Results for crystals that contain sulfur: band gap and volume per atom

For 16 crystals that contain sulfur, the band gap and volume per atom were calculated with PBEsol, using VASP, and are summarised in the table.

| crystal | structure | band gap (eV) | volume per atom (Å³) |
|---|---|---|---|
| Eu2SeS | P4/mmm | 0.0 | 24.941 |
| AlW4S8 | F-43m | 0.0 | 17.363 |
| Cu2BiPS2 | I4/mmm | 0.0 | 20.212 |
| TiSn3Se4S4 | Cm | 0.0 | 23.991 |
| HgPbS2 | R-3m | 0.0 | 22.874 |
| PbSnS2 | Fd-3m | 0.0 | 24.630 |
| LiScNbS4 | P2/m | 0.0 | 18.401 |
| Zn2SnSeS2 | Imm2 | 0.0 | 19.151 |
| Cu3BiS4 | P-43m | 0.0 | 19.739 |
| MnCu2PbS4 | I-42m | 0.0 | 20.047 |
| Hg2Pb2SeS3 | P3m1 | 0.2 | 30.492 |
| ScTlSeS | P2/m | 0.3 | 23.698 |
| TaNbS5 | Pmm2 | 0.5 | 26.774 |
| Cd6TeSe3S2 | C2 | 0.5 | 27.917 |
| SnSeS | Cc | 1.3 | 29.008 |
| Ba4SO3 | Pm-3m | 1.8 | 24.014 |

The volume per atom and the band gap tend to rise together, with a larger volume per atom usually accompanied by a larger band gap. One departure from this is found for Hg2Pb2SeS3 compared with Ba4SO3. The volume per atom is larger for Hg2Pb2SeS3 (30.492 Å³ against 24.014 Å³), but the band gap is smaller (0.2 eV against 1.8 eV).